## Crystals that contain oxygen: mean nearest-neighbour distance, formation energy and effective electron mass

This table lists the mean nearest-neighbour distance, formation energy and effective electron mass of 11 crystals that contain oxygen, calculated with LDA in VASP.

```
crystal             mean nearest-neighbour distance (Å)  formation energy (eV/atom)  electron mass (mₑ)
RbZnCO3F (P-6m2)                                   1.70                      -1.893               0.376
LuScTa2O8 (I-4m2)                                  1.89                      -3.373               1.100
SrHfAl2O6 (R32)                                    1.94                      -3.472               0.681
Lu2AlGaO6 (P-6m2)                                  1.94                      -3.378               0.425
TaNbCu2O6 (R32)                                    1.94                      -2.311               0.559
ScAl2InO6 (R3)                                     1.95                      -3.133               0.436
LuGaO3 (R3c)                                       1.97                      -3.051               0.380
Cd2GeSnO6 (R3)                                     1.98                      -1.774               0.194
MgCdO2 (P4/nmm)                                    2.10                      -2.113               0.238
CaLiHfNbO6 (F-43m)                                 2.13                      -3.218               0.466
La2LuYO6 (Pm)                                      2.23                      -3.896               1.259
```

In general, a higher formation energy is accompanied by a smaller effective electron mass, with some exceptions. The tendency does not hold for TaNbCu2O6 and Lu2AlGaO6. Although the formation energy of TaNbCu2O6 is higher (-2.311 eV/atom compared with -3.378 eV/atom), its effective electron mass, 0.559 mₑ, is larger than that of Lu2AlGaO6, 0.425 mₑ. For the 4 crystals that contain lutetium, the formation energy averages -3.425 eV/atom. The other crystals average -2.559 eV/atom. LuScTa2O8 and Lu2AlGaO6 have nearly the same formation energy (-3.373 eV/atom and -3.378 eV/atom) but clearly different values of the effective electron mass (1.100 mₑ and 0.425 mₑ). Values of the formation energy lie between -3.896 eV/atom, for La2LuYO6, and -1.774 eV/atom, for Cd2GeSnO6.